# Outward shift of the neighbours, defect formation energy and maximum shift of a host atom for a set of lithium vacancies

The table below lists the outward shift of the neighbours, defect formation energy and maximum shift of a host atom of 7 lithium vacancies. All values were calculated with PBEsol in the unnamed code.

```
crystal	crystal structure	defect	mean outward shift of neighbours (Å)	defect formation energy (eV)	max. shift of a host atom (Å)
LiIn2CuTe4	I-4	Li vacancy, +2% biaxial strain in the (001) plane, cell of 31 atoms	-0.2	2.12	0.200
Li	bcc	Li vacancy, cell of 53 atoms	-0.2	0.57	0.197
Li2BrCl	P3m1	Li vacancy (next to 1 Br and 3 Cl), cell of 35 atoms	0.1	4.77	0.168
Li2CrO4	Cmcm	Li vacancy (6-fold site), cell of 27 atoms	0.1	5.60	0.103
LiF	rock salt	Li vacancy, cell of 53 atoms	0.1	6.78	0.102
NaLiAsPN4	I-4	Li vacancy, cell of 31 atoms	0.1	4.11	0.088
LiAg3	P6_3/mmc	Li vacancy, +3% biaxial strain in the (0001) plane, cell of 23 atoms	0.0	1.16	0.028
```

The defect formation energy and the outward shift of the neighbours tend to increase together. The Li vacancy in LiIn2CuTe4 and the Li vacancy in LiAg3 run against this tendency. The Li vacancy in LiIn2CuTe4 has the higher defect formation energy (2.12 eV against 1.16 eV), yet its outward shift of the neighbours is smaller (−0.2 Å against 0.0 Å). The defect energies are for neutral defects. They refer to atoms exchanged with the pure elements.